Calculated volume per atom, formation energy and density of states near the Fermi level of crystals that contain lutetium

Here we list 11 crystals that contain lutetium together with their volume per atom, formation energy and density of states near the Fermi level. The values are results of PBEsol calculations that we run in VASP 6.6.1.

<table>
<tr><th>crystal</th><th>structure</th><th>volume per atom (Å³)</th><th>formation energy (eV/atom)</th><th>DOS within 0.2 eV of the Fermi level (states/eV per atom)</th></tr>
<tr><td>LuFePO</td><td>P4/nmm</td><td>13.34</td><td>-2.13</td><td>0.41</td></tr>
<tr><td>LuZrPt4</td><td>F-43m</td><td>17.39</td><td>-0.96</td><td>0.66</td></tr>
<tr><td>LuH2</td><td>fluorite</td><td>10.19</td><td>-0.74</td><td>0.19</td></tr>
<tr><td>LiLu2Pt</td><td>Heusler</td><td>19.59</td><td>-0.69</td><td>0.71</td></tr>
<tr><td>LuMg2B6</td><td>Cmmm</td><td>10.02</td><td>-0.35</td><td>0.19</td></tr>
<tr><td>LuYTl6</td><td>P4/mmm</td><td>25.29</td><td>-0.25</td><td>0.45</td></tr>
<tr><td>LuYAg6</td><td>R-3m</td><td>19.12</td><td>-0.23</td><td>0.55</td></tr>
<tr><td>LuYFe4</td><td>F-43m</td><td>14.71</td><td>-0.13</td><td>0.93</td></tr>
<tr><td>LaLuFe4</td><td>F-43m</td><td>15.49</td><td>-0.01</td><td>1.04</td></tr>
<tr><td>LuN2</td><td>fluorite</td><td>12.43</td><td>0.10</td><td>1.21</td></tr>
<tr><td>Li2Lu</td><td>cubic Laves</td><td>21.70</td><td>0.15</td><td>0.82</td></tr>
</table>

Most crystals that have a higher formation energy also show a higher density of states near the Fermi level. The tendency does not hold for LuMg2B6 and LuZrPt4. With -0.35 eV/atom against -0.96 eV/atom, LuMg2B6 has the higher formation energy, yet its density of states near the Fermi level (0.19 states/eV per atom) is lower than that of LuZrPt4 (0.66 states/eV per atom).